The table lists the band gap, volume per atom and density of 9 crystals that contain bismuth, which I calculated with rev-vdW-DF2 in VASP.

| crystal | band gap (eV) | volume per atom (Å³) | density (g/cm³) |
|---|---|---|---|
| Bi2TeI (R-3m) | 0.0 | 37.86 | 7.4 |
| Ga2BiI (P-6m2) | 0.0 | 33.95 | 5.8 |
| SnBi2Sb2Te7 (P3m1) | 0.2 | 33.40 | 6.9 |
| Bi4Sb2Se3 (P-3m1) | 0.3 | 30.31 | 8.0 |
| Bi4Te4SO (P2/m) | 0.2 | 29.57 | 7.8 |
| Ni2Bi2Se3S3 (R3) | 0.0 | 22.11 | 6.5 |
| Bi2SeO2 (I4/mmm) | 0.4 | 18.74 | 9.4 |
| BiF5 (P6_3/mmc) | 2.0 | 17.79 | 4.7 |
| KBiO2 (R-3m) | 1.0 | 17.50 | 6.6 |

The volume per atom ranges from 17.50 Å³ for KBiO2 to 37.86 Å³ for Bi2TeI. Crystals with a larger volume per atom mostly have a smaller band gap. SnBi2Sb2Te7 and Ni2Bi2Se3S3 go against this. SnBi2Sb2Te7 has the larger volume per atom of the two (33.40 Å³ against 22.11 Å³), but its band gap of 0.2 eV is larger than the 0.0 eV of Ni2Bi2Se3S3. With a volume per atom of 17.79 Å³ for BiF5 and 17.50 Å³ for KBiO2, the two are close, yet the band gap differs clearly: 2.0 eV against 1.0 eV.